## Computed band gap and density of crystals that contain cadmium

The table holds calculated band gap and density. It covers 13 crystals that contain cadmium. The method is LDA, and the program is VASP. Unlike the other columns, the mean atomic mass needs no calculation. It is fixed by the formula.

| crystal | structure | mean atomic mass (u) | band gap (eV) | density (g/cm³) |
|---|---|---|---|---|
| Cd4Te2SeS | Pmm2 | 102.0 | 0.36 | 5.796 |
| ZnCd3Te2Se2 | P3m1 | 102.0 | 0.18 | 5.907 |
| BaCdSbF | P4/nmm | 97.6 | 0.15 | 6.761 |
| ZnCd3TeSe3 | R3m | 95.9 | 0.48 | 5.859 |
| CdSe | wurtzite | 95.7 | 0.47 | 5.812 |
| Cd4TeS3 | P-43m | 84.2 | 0.57 | 5.348 |
| Al3Cd5 | F222 | 80.4 | 0.00 | 7.037 |
| CdO | rock salt | 64.2 | 0.00 | 8.449 |
| Be2CdGe2 | P4/nmm | 55.1 | 0.00 | 6.164 |
| GaInCd3GeO8 | Cm | 51.6 | 0.45 | 6.857 |
| CdGe2SnO7 | C2 | 44.4 | 1.84 | 5.771 |
| Ca2CdO3 | P-3m1 | 40.1 | 2.58 | 5.186 |
| MgV2CdO7 | C2 | 31.9 | 2.42 | 4.221 |

For the 5 crystals that contain oxygen, the band gap averages 1.46 eV. For all others it averages 0.28 eV. Crystals with a larger band gap mostly have a lower density. ZnCd3TeSe3 and Cd4Te2SeS run against this tendency. The band gap of ZnCd3TeSe3 is larger, at 0.48 eV against 0.36 eV. Yet its density is higher, at 5.859 g/cm³ against 5.796 g/cm³. Band gaps calculated with LDA are usually smaller than measured ones. Volumes from LDA tend to be a little too small. As a result, densities tend to be a little too high. These calculations do not show whether each crystal can be made. Some of them exist only on paper.